## Computed distance to the site's neighbours and change in volume per atom across point defects in crystals that contain tellurium

Collected here are the distance to the site's neighbours and change in volume per atom of 15 point defects in crystals that contain tellurium, as obtained from r2SCAN calculations in VASP.

| crystal | crystal structure | defect | mean distance to neighbours (Å) | change in volume (%) |
|---|---|---|---|---|
| GePbTeS | R3m | 25% As | 2.559 | -2.4 |
| MgZn2Te3 | P3m1 | Sb-doped, cell of 24 atoms | 3.065 | 2.7 |
| PtBiTe | P2_13 | Cl-doped, cell of 24 atoms | 2.863 | -0.1 |
| Cu3PTe4 | I-42m | Cd-doped, cell of 32 atoms | 2.826 | 2.7 |
| Cd2TeSe | P3m1 | S-doped, cell of 36 atoms | 2.604 | -0.7 |
| CdSnTe3 | R3m | 25% Sb | 3.089 | 0.0 |
| Mg2InAgTe4 | I-42m | Si-doped, cell of 32 atoms | 2.684 | -0.9 |
| InTe | rock salt | Bi-doped, cell of 32 atoms | 3.160 | 1.3 |
| MgCdHgTe3 | P3m1 | Li-doped, cell of 36 atoms | 2.746 | -1.0 |
| Hg2TeSe | R3m | Ag-doped, cell of 28 atoms | 2.691 | -1.2 |
| CdHg2Te3 | P3m1 | As-doped, cell of 24 atoms | 2.587 | -2.3 |
| HgCdTe2 | P-4m2 | 25% In | 2.881 | 2.3 |
| AlCuTeS | I2_12_12_1 | Co-doped, cell of 32 atoms | 2.421 | -0.8 |
| CaTe2 | Pa-3 | As-doped, cell of 24 atoms | 2.555 | -1.1 |
| ScTe | NiAs type | Bi-doped, cell of 36 atoms | 3.174 | 1.8 |

In most cases, a crystal with a larger change in volume per atom also has a larger distance to the site's neighbours. Compared with CdSnTe3 with 25% Sb, Cd-doped Cu3PTe4 has the larger change in volume per atom (2.7 % against 0.0 %). Even so, its distance to the site's neighbours is smaller: 2.826 Å against 3.089 Å.